### Minimum direct gap, electron affinity and ionisation energy of films with (11-20) faces

For 11 films with (11-20) faces, the table reports minimum direct gap, electron affinity and ionisation energy as obtained from calculations with SCAN. These calculations were carried out in VASP 6.6.1. The geometries used here come from an earlier relaxation with PBE.

| crystal | crystal structure | film | minimum direct gap (eV) | electron affinity (eV) | ionisation energy (eV) |
|---|---|---|---|---|---|
| CsNaCl2(11-20) | R-3m | 4.4 Å | 5.3 | 0.9 | 6.226 |
| KBrO3(11-20) | R3m | 6.0 Å | 5.1 | 2.0 | 7.122 |
| Ge(11-20) | P6_3/mmc | 4.1 Å, H-capped | 3.2 | 2.7 | 5.581 |
| LaLu2AlO6(11-20) | – | 8 Å, Al at the surface | 4.2 | 2.9 | 7.051 |
| MgZnSeS(11-20) | P3m1 | 6.1 Å | 3.1 | 3.2 | 6.302 |
| Al2PN(11-20) | P3m1 | 7.0 Å | 1.9 | 3.6 | 5.556 |
| Mg2ZnCdO4(11-20) | P3m1 | 5.1 Å | 2.0 | 3.8 | 5.793 |
| Mg2PBr(11-20) | R3m | 8.5 Å | 1.6 | 3.9 | 5.426 |
| GaInAsP(11-20) | R3m | 10.3 Å | 1.2 | 4.1 | 5.230 |
| SiC(11-20) | P-6m2 | 10.8 Å | 1.3 | 4.4 | 5.211 |
| Al3Sb2As(11-20) | P3m1 | 6.4 Å | 0.4 | 5.0 | 5.263 |

Where the electron affinity is larger, the minimum direct gap is usually smaller. A counterexample is found in LaLu2AlO6(11-20) and Ge(11-20). With 2.9 eV against 2.7 eV, LaLu2AlO6(11-20) has the larger electron affinity. With 4.2 eV against 3.2 eV, its minimum direct gap is still larger than that of Ge(11-20). The electron affinity ranges from 0.9 eV for CsNaCl2(11-20) to 5.0 eV for Al3Sb2As(11-20).